**Density and formation energy of crystals that contain tantalum**

Here we look at 12 crystals that contain tantalum. Their density and formation energy were calculated with PET-MAD-S 1.6, using UPET 0.3.1, and are given in the table. Only the mean atomic mass is not a calculated result here. It follows from the formula alone.

| crystal | density (g/cm³) | mean atomic mass (u) | formation energy (eV/atom) |
|---|---|---|---|
| TaMo4 (Fmmm) | 11.600 | 112.95 | −0.04 |
| TaC (P-62m) | 13.155 | 96.48 | −0.31 |
| TaNbWC3 (I4mm) | 12.513 | 82.29 | −0.40 |
| ZrTaSi2 (P2_1/m) | 8.412 | 82.09 | −0.73 |
| TaVC (P3m1) | 10.914 | 81.30 | −0.61 |
| TaVP2 (Pmm2) | 8.395 | 73.46 | −0.93 |
| LuTaN2F2 (P-4m2) | 9.835 | 70.32 | −2.49 |
| Sc2TaVAl2As2 (Pm) | 6.411 | 65.70 | −0.46 |
| Ta2Nb3VN6 (P3m1) | 10.226 | 64.63 | −1.35 |
| TaVCN (R3m) | 10.725 | 64.48 | −0.94 |
| Ti2Ta2CN3 (Pmm2) | 10.363 | 63.96 | −1.43 |
| TiTaNbN3 (C2/c) | 9.778 | 60.62 | −1.42 |

The formation energy ranges from −2.49 eV/atom for LuTaN2F2 up to −0.04 eV/atom for TaMo4. Most of the time, the crystals whose formation energy is higher are also the ones whose mean atomic mass is higher. One case that goes against this is TaVCN compared with LuTaN2F2. With a formation energy of −0.94 eV/atom against −2.49 eV/atom, TaVCN has the higher formation energy, but its mean atomic mass of 64.48 u is lower than the 70.32 u of LuTaN2F2. Likewise, for Sc2TaVAl2As2 and ZrTaSi2 the formation energy is higher for Sc2TaVAl2As2 (−0.46 eV/atom against −0.73 eV/atom), but the mean atomic mass does not go along with it: 65.70 u for Sc2TaVAl2As2 is lower than 82.09 u for ZrTaSi2.

One limitation is that calculations like this say nothing about whether each crystal can be made. Some are so far only on paper.